Calculated electron affinity, minimum direct gap and ionisation energy of films with (0001) faces

Below are electron affinity, minimum direct gap and ionisation energy of 19 films with (0001) faces, all computed with PBE0@PBE in GPAW 26.7.0. Structural relaxation used a different method, PBE.

| crystal | crystal structure | film | electron affinity (eV) | minimum direct gap (eV) | ionisation energy (eV) |
|---|---|---|---|---|---|
| SiO2(0001) | P3_121 | 12.9 Å | 3.8 | 6.4 | 10.174 |
| GeO2(0001) | P3_221 | 9.6 Å | 4.0 | 6.1 | 10.050 |
| Ga2O3(0001) | R-3c | 9.1 Å | 3.6 | 5.1 | 8.564 |
| Si5S2O8(0001) | – | 9 Å, S at the surface | 3.5 | 4.9 | 8.368 |
| Si2SO3(0001) | – | 7 Å, S at the surface | 3.5 | 4.8 | 8.362 |
| AlGaO3(0001) | R-3 | 17.9 Å | 2.1 | 6.1 | 8.220 |
| In2O3(0001) | R-3c | 7.4 Å | 4.6 | 3.6 | 8.176 |
| GaInO3(0001) | R-3 | 9.5 Å | 4.1 | 3.9 | 7.978 |
| Si5Se2O8(0001) | – | 9 Å, Se at the surface | 3.3 | 4.3 | 7.567 |
| Si2SeO3(0001) | – | 7 Å, Se at the surface | 3.3 | 4.3 | 7.565 |
| Si3N4(0001) | P6_3/m | 4.4 Å | 3.8 | 3.5 | 7.143 |
| La2O3(0001) | P-3m1 | 6.2 Å | 1.0 | 6.2 | 7.139 |
| Ge15P2N18(0001) | – | 8 Å, P at the surface | 4.2 | 2.8 | 6.969 |
| Ge15As2N18(0001) | – | 8 Å, As at the surface | 4.0 | 2.8 | 6.744 |
| Ge15Sb2N18(0001) | – | 8 Å, Sb at the surface | 4.1 | 1.9 | 6.026 |
| SiGe(0001) | R-3m | 6.5 Å, H-capped | 2.8 | 2.7 | 5.492 |
| YIn3O6(0001) | – | 10 Å, Y at the surface | 1.4 | 4.1 | 5.291 |
| Li3Sb(0001) | P6_3/mmc | 16.7 Å | 2.0 | 2.7 | 3.802 |
| K3P(0001) | P6_3/mmc | 15.2 Å | 1.5 | 1.5 | 2.922 |

The largest minimum direct gap belongs to SiO2(0001) (6.4 eV), the smallest to K3P(0001) (1.5 eV). As ionisation energy rises, minimum direct gap mostly rises too.

Si2SO3(0001) and La2O3(0001) break the pattern. The ionisation energy of Si2SO3(0001) is higher (8.362 eV against 7.139 eV), but its minimum direct gap is smaller (4.8 eV against 6.2 eV). The 12 entries that contain oxygen average 5.0 eV in minimum direct gap, against 2.6 eV for all other entries.